Calculations with SevenNet-0 in SevenNet yielded the elastic constant C12, lattice parameter a, Young's modulus and elastic constant C44 of 11 crystals of the CsCl type, which are listed below.

| crystal | C12 (GPa) | a (Å) | Young's modulus (GPa) | C44 (GPa) |
|---|---|---|---|---|
| GdCu | 54 | 3.51 | 57.24 | 21.57 |
| TiRu | 173 | 3.09 | 142.38 | 47.02 |
| TiMo | 164 | 3.16 | 99.25 | 30.55 |
| InPd | 116 | 3.31 | 30.85 | 24.37 |
| MgAg | 57 | 3.34 | 33.47 | 27.65 |
| CaPd | 50 | 3.53 | 49.62 | 25.28 |
| AlNi | 163 | 2.89 | 99.07 | 65.05 |
| MnNi | 146 | 2.92 | 84.73 | 54.67 |
| LiMg | 25 | 3.43 | 28.80 | 20.22 |
| YZn | 47 | 3.58 | 54.78 | 20.06 |
| MgAu | 81 | 3.31 | 33.94 | 28.75 |

The Young's modulus is highest for TiRu (142.38 GPa) and lowest for LiMg (28.80 GPa). The Young's modulus tends to be higher where the elastic constant C12 is higher, although the trend is not strict.

One departure from the trend involves InPd and YZn: InPd has the higher elastic constant C12 of the two (116 GPa versus 47 GPa) but the lower Young's modulus (30.85 GPa versus 54.78 GPa). Those 3 crystals that contain magnesium show a mean Young's modulus of 32.07 GPa, whereas the others show 77.24 GPa.